Calculated lattice parameter c and volume per atom for crystals of space group Amm2 that contain arsenic

Calculated lattice parameter c and volume per atom for 7 crystals of space group Amm2 that contain arsenic (PBE+D3(BJ), CP2K).

| crystal | c (Å) | volume per atom (Å³) |
|---|---|---|
| B4Sb3As | 10.2820 | 16.968 |
| Li4SiSnAs4 | 10.2603 | 19.982 |
| Al4AsP3 | 11.0119 | 20.898 |
| Al4Sb3As | 12.0904 | 27.619 |
| Ga4Sb3As | 12.0985 | 27.658 |
| Ga3InSb3As | 12.3135 | 29.117 |
| In4Sb3As | 12.9246 | 33.745 |

There is a general tendency here for a larger lattice parameter c to go with a larger volume per atom. Against the trend, B4Sb3As has a volume per atom of 16.968 Å³, smaller than the 19.982 Å³ of Li4SiSnAs4, even though its lattice parameter c of 10.2820 Å is larger than the 10.2603 Å of Li4SiSnAs4.